The following table summarizes the gap between filled and empty levels and maximum atomic spin moment of 11 point defects in crystals that contain oxygen, as calculated with VASP at the r2SCAN+D4 level. The atomic positions and cell parameters had been optimized with r2SCAN before these calculations were performed.

| crystal | crystal structure | defect | gap between filled and empty levels (eV) | max. spin moment of an atom (μB) |
|---|---|---|---|---|
| Mg4ZnCdO6 | Pm | Mg vacancy (site 2 of 4), cell of 23 atoms | 0.00 | 0.4 |
| MgZn2Cd3O6 | P3m1 | 25% Cu | 0.00 | 0.7 |
| InGaZnO4 | R3m | Sr-doped, cell of 28 atoms | 0.00 | 0.1 |
| Mg2Zn2CdO5 | Cm | Zn vacancy (site 1 of 2), cell of 29 atoms | 0.03 | 0.4 |
| AlGaO3 | R32 | Al vacancy, cell of 39 atoms | 0.16 | 0.5 |
| Al2SiO5 | P-1 | Al vacancy (site 4 of 4), cell of 31 atoms | 0.22 | 0.6 |
| RbLuO2 | R-3m | H interstitial, cell of 29 atoms | 0.24 | 0.1 |
| Mg2Al3GaO8 | Cm | Mg vacancy (site 2 of 2), cell of 27 atoms | 0.31 | 0.5 |
| MgZn3O4 | P3m1 | Cu-doped, cell of 32 atoms | 0.42 | 0.7 |
| In2O3 | R-3c | 16.7% N | 0.97 | 0.6 |
| MgZnO2 | R-3m | F interstitial, cell of 29 atoms | 1.92 | 0.4 |

The 3 crystals that contain cadmium have a mean gap between filled and empty levels of 0.01 eV, compared with 0.53 eV for the others. For the crystals in the table, the maximum atomic spin moment gives no clear indication of the gap between filled and empty levels.